For this screening we calculated the Debye temperature, volume per atom and maximum zone-centre phonon frequency without LO shift of 10 crystals of three elements using SevenNet-0 as implemented in SevenNet, and the results are collected in the table. One column, the mean atomic mass, is simply worked out from the formula rather than calculated.

<table>
<tr><th>crystal</th><th>structure</th><th>elastic Debye temperature (K)</th><th>volume per atom (Å³)</th><th>max. phonon at Γ, no LO shift (cm⁻¹)</th><th>mean atomic mass (u)</th></tr>
<tr><td>Cu3AgPt</td><td>R3m</td><td>256</td><td>14.2</td><td>228.44</td><td>99</td></tr>
<tr><td>AlC2N</td><td>P222_1</td><td>897</td><td>8.2</td><td>911.40</td><td>16</td></tr>
<tr><td>LiInO</td><td>P4/mmm</td><td>316</td><td>13.9</td><td>323.05</td><td>46</td></tr>
<tr><td>TiVO4</td><td>Pmc2_1</td><td>350</td><td>16.9</td><td>916.07</td><td>27</td></tr>
<tr><td>RuWO4</td><td>I4_1md</td><td>393</td><td>11.5</td><td>674.40</td><td>58</td></tr>
<tr><td>Al3InO6</td><td>C2/m</td><td>612</td><td>11.1</td><td>829.15</td><td>29</td></tr>
<tr><td>ZnSiN2</td><td>P-6m2</td><td>493</td><td>10.3</td><td>612.19</td><td>30</td></tr>
<tr><td>Ba2Br2O</td><td>Cmmm</td><td>171</td><td>31.8</td><td>338.96</td><td>90</td></tr>
<tr><td>Co3Ni4Cu</td><td>P2/m</td><td>403</td><td>11.0</td><td>283.91</td><td>59</td></tr>
<tr><td>Sc4GaN5</td><td>Immm</td><td>724</td><td>11.1</td><td>666.97</td><td>32</td></tr>
</table>

There is a general tendency for a higher Debye temperature to come with a smaller volume per atom, with some exceptions. An exception to this trend shows up with Sc4GaN5 and ZnSiN2. Although Sc4GaN5 has the higher Debye temperature of the two (724 K against 493 K), its volume per atom is larger, at 11.1 Å³ against 10.3 Å³. Averaged over the 3 crystals that contain nitrogen, the Debye temperature is 705 K. For the others it is 357 K. At the top of the range, the Debye temperature of AlC2N is highest, at 897 K. At the bottom sits Ba2Br2O, with 171 K.